## Crystals that contain cadmium compared by minimum direct gap, volume per atom and density

We calculated the minimum direct gap, volume per atom and density of 14 crystals that contain cadmium with SCAN+rVV10, using VASP, and collected the results in the table below.

```
crystal,structure,minimum direct gap (eV),volume per atom (Å³),density (g/cm³)
Cd2HgTe3,Imm2,0.3,34.20,6.541
CdAg2SiTe4,I-42m,0.5,30.61,5.877
Cd2HgSeS2,Imm2,0.5,26.22,6.001
CdTe,P3_121,0.6,30.60,6.512
CdSe,wurtzite,1.0,28.41,5.594
CdTe,wurtzite,1.0,34.41,5.791
ZnCd2Te3,Imm2,1.1,32.08,5.805
MgCd2S3,Immm,1.2,19.26,4.961
CdGeP2,I-42d,1.2,22.19,4.622
ZnCd2SeS2,Imm2,1.5,24.01,4.994
CdSiP2,I-42d,1.6,20.94,4.013
MgCd2SeS2,Imm2,2.0,25.16,4.314
Ba4CdO5,I4/m,2.6,19.24,6.401
HfCdO3,R-3,3.7,12.92,8.713
```

There is a tendency for a larger volume per atom to come with a smaller minimum direct gap, with some exceptions. For ZnCd2Te3 against Cd2HgSeS2 it works the other way: the larger volume per atom belongs to ZnCd2Te3 (32.08 Å³ against 26.22 Å³), but the minimum direct gap of ZnCd2Te3 is larger (1.1 eV against 0.5 eV). Looking at the volume per atom, CdTe (wurtzite) comes out on top with 34.41 Å³, and HfCdO3 comes last with 12.92 Å³.